# Films with (110) faces: electron affinity, band gap and surface energy

The table below lists electron affinity, band gap and surface energy for 7 films with (110) faces. All values are calculated, using PBEsol in GPAW.

| crystal | crystal structure | film | electron affinity (eV) | band gap (eV) | surface energy (J/m²) |
|---|---|---|---|---|---|
| LiAlH4(110) | P-43m | 11.3 Å | 3.43 | 3.568 | 0.16 |
| Na2HF(110) | P4/mmm | 9.4 Å | 0.69 | 3.676 | 0.24 |
| AgI(110) | rock salt | 10.6 Å | 4.65 | 0.424 | 0.31 |
| Li3Sb(110) | Fm-3m | 6.9 Å | 3.52 | 0.620 | 0.66 |
| TaAlO4(110) | I4_1md | 9.2 Å | 4.99 | 3.007 | 1.24 |
| HfSiO4(110) | I4_1/amd | 11.6 Å | 3.35 | 4.571 | 1.37 |
| TaBO4(110) | I4_1/amd | 8.8 Å | 4.67 | 3.336 | 1.72 |

For band gap, HfSiO4(110) is at the top with 4.571 eV. AgI(110) is at the bottom with 0.424 eV. Crystals with a larger electron affinity mostly have a smaller band gap. It's a tendency, not a rule. AgI(110) and TaAlO4(110) are a counterexample. With 4.99 eV against 4.65 eV, TaAlO4(110) has the larger electron affinity. But its band gap is larger: 3.007 eV, against 0.424 eV for AgI(110).